### Computed minimum optical phonon frequency, elastic constant C11 and elastic constant C44 of crystals that contain ruthenium

The table below lists the minimum optical phonon frequency, elastic constant C11 and elastic constant C44 of 18 crystals that contain ruthenium, calculated with MACE-MPA-0 in MACE 0.3.16.

```
crystal              min. optical phonon at Γ (cm⁻¹)  C11 (GPa)  C44 (GPa)
CuPtRuMo9 (P4mm)                               47.14      260.3         53
K2ZrRuO6 (Fm-3m)                              135.97      290.8         57
TaRu3 (Cu3Au type)                             68.31      366.8        152
Ti5Ru3 (P4/mmm)                                75.91      357.8         65
Al3CoNiRu (P4mm)                              123.44      284.1        112
Co2NiRuSi4 (R-3m)                              51.51      304.9         28
Ti7Al4Ru3 (P4mm)                               48.37      236.5         79
Ru4GeSn (P-6m2)                               -97.64      265.7          9
IrRuO4 (P-42_1m)                              144.67      279.1         96
TiRuSi4 (R-3m)                                111.44      124.2         92
CoRu7 (P-6m2)                                  66.59      619.6        163
YAlRu3Si (P6_3/mmc)                           -60.15      204.6         72
AlCo2Ru (Heusler)                             131.64      210.8        110
Nb2PtRu (P4/mmm)                               70.38      283.4         71
PdIrRu2Si2 (P-6m2)                           -128.42      350.2         76
AlInCo4Ru2 (R-3m)                              76.19      316.7         29
KLaRu2O6 (P4/mmm)                              40.86      227.7         62
NiRu7 (Im-3m)                                -221.41       77.7        141
```

Of the crystals in the table, CoRu7 has the highest elastic constant C11, at 619.6 GPa, and NiRu7 has the lowest, at 77.7 GPa. The elastic constant C11 and the minimum optical phonon frequency show no clear relation in this table.

The negative frequencies in the table should be read as imaginary ones. They show that the structure, in the form considered here, is not stable.